Crystals that contain aluminium and their minimum optical phonon frequency and elastic constant C13

For 17 crystals that contain aluminium, the minimum optical phonon frequency and elastic constant C13 were calculated with SevenNet-l3i5, using SevenNet. The results are given in the following table.

| crystal | structure | min. optical phonon at Γ (cm⁻¹) | C13 (GPa) |
|---|---|---|---|
| AlGaInP3 | P3m1 | 64 | 33.4 |
| Al2GaF9 | P4/mmm | 84 | 38.4 |
| La6ZnAlC2 | P4/mmm | -55 | 42.2 |
| MgAlSi | P4/nmm | 70 | 49.5 |
| Al2BSb2As | P3m1 | 44 | 50.2 |
| Al4Co | R-3m | 59 | 68.7 |
| NbAlO2 | R-3m | -311 | 69.2 |
| La2ScAlO6 | R-3 | 46 | 96.2 |
| Ta3Al3N8 | P-6 | 51 | 98.2 |
| MgAlInO4 | R3m | 115 | 105.0 |
| Sc2AlInO6 | R3 | 159 | 105.9 |
| NbAlO4 | I-4m2 | 134 | 124.9 |
| Zr3Al3PdRh2 | P-62m | 83 | 125.9 |
| Zr4AlN3 | P6_3/mmc | 35 | 134.8 |
| Nb5Al2C3 | R-3m | 53 | 135.9 |
| Al2Co3Ru3 | P-6m2 | 42 | 147.5 |
| Ti2Al5Ni2Rh5 | P4mm | 44 | 188.8 |

Ordering the crystals by elastic constant C13 did not bring their minimum optical phonon frequency into any evident pattern. Although the elastic constant C13 of Al4Co, 68.7 GPa, was close to that of NbAlO2, 69.2 GPa, their minimum optical phonon frequency differed markedly, at 59 cm⁻¹ and -311 cm⁻¹.

As was conventional, the table reported imaginary phonon frequencies as negative values. A structure with such a frequency was not stable in the form in which it was computed.